# Table of longitudinal speed of sound and volume per atom for elemental crystals

With Tersoff in LAMMPS, we calculate the longitudinal speed of sound and volume per atom of 13 elemental crystals and list them below.

```
crystal,structure,longitudinal speed of sound (km/s),volume per atom (Å³)
Ge,Ia-3,4.6,21.0
Ge,diamond,5.4,22.6
C,P4_32_12,13.1,5.7
Ge,P4_32_12,3.4,21.8
Ge,I4/mmm,5.0,24.2
C,diamond,18.5,5.7
Si,R-3,7.5,18.2
Ge,P6_3/mmc,5.4,22.6
Si,Ia-3,7.7,18.3
Si,Cmcm,7.9,22.0
C,P6_3/mmc,18.4,5.7
Si,I4/mmm,8.0,21.3
C,R-3,15.7,5.6
```

Ge (I4/mmm) has the largest volume per atom in the table, 24.2 Å³, and C (R-3) has the smallest volume per atom, 5.6 Å³. On the whole, the crystals with the larger volume per atom have the lower longitudinal speed of sound. Si (Cmcm) and Ge (Ia-3) break the tendency. The volume per atom is larger for Si (Cmcm) (22.0 Å³, against 21.0 Å³), while the longitudinal speed of sound is higher for Si (Cmcm) (7.9 km/s, against 4.6 km/s). The mean volume per atom comes to 5.7 Å³ for the 4 crystals that contain carbon, against 21.3 Å³ for the rest.